For 14 crystals that contain fluorine, the table gives the mean nearest-neighbour distance and band gap. These are calculated values, obtained with PBEsol in VASP 6.6.1.

```
crystal,mean nearest-neighbour distance (Å),band gap (eV)
Ti2Pb2P3F3 (Pmmm),2.330,0.000
KCr2TlF6 (Fm-3m),2.244,0.000
Cs2HgBiF6 (Fm-3m),2.500,0.000
Na4LiF5 (R-3m),2.244,6.405
In2FeF4 (I4/mmm),2.236,0.000
K2AgWF6 (Fm-3m),2.285,0.000
Rb2ZnF4 (I4/mmm),2.255,4.299
K2MnAgF6 (Fm-3m),2.189,0.000
Li4AgF5 (I4/mmm),1.952,0.349
Rb2IF (P4/mmm),3.402,3.877
CsLi3F4 (Pm-3m),2.550,3.312
Ba4Cl5F3 (P-43m),2.964,5.458
Li2MnF6 (Cmmm),1.808,1.065
ZrNF (P2_1/c),2.137,2.110
```

The band gap and the mean nearest-neighbour distance do not show any clear connection across these crystals.

Band gaps from PBEsol are usually on the small side compared with measured values.